# Calculated mean nearest-neighbour distance and formation energy of crystals of space group P-6m2

The table lists the mean nearest-neighbour distance and formation energy of 9 crystals of space group P-6m2, which I calculated with PET-OMat-S in UPET. The mean atomic mass requires no calculation beyond the formula itself.

| crystal | mean atomic mass (u) | mean nearest-neighbour distance (Å) | formation energy (eV/atom) |
|---|---|---|---|
| Co3NiCu3Hg | 78.34 | 2.514 | 0.258 |
| Hf6GaSn | 157.42 | 3.071 | -0.208 |
| HfW5N6 | 98.48 | 2.177 | -0.276 |
| Zr3CN2 | 52.28 | 2.296 | -1.419 |
| Al6CoCu | 35.55 | 2.474 | -0.167 |
| In3Cu4Au | 99.45 | 2.659 | 0.170 |
| RbKBa6 | 118.57 | 4.496 | 0.097 |
| V3Mn3Pb2 | 91.50 | 2.530 | 0.258 |
| InNi2Ag | 85.02 | 2.601 | 0.077 |

Most crystals with a higher mean atomic mass also have a larger mean nearest-neighbour distance. Compared with Co3NiCu3Hg, HfW5N6 has a higher mean atomic mass (98.48 u against 78.34 u) and still a mean nearest-neighbour distance that is smaller (2.177 Å against 2.514 Å). The largest mean nearest-neighbour distance I found is that of RbKBa6 (4.496 Å). The smallest mean nearest-neighbour distance is that of HfW5N6 (2.177 Å).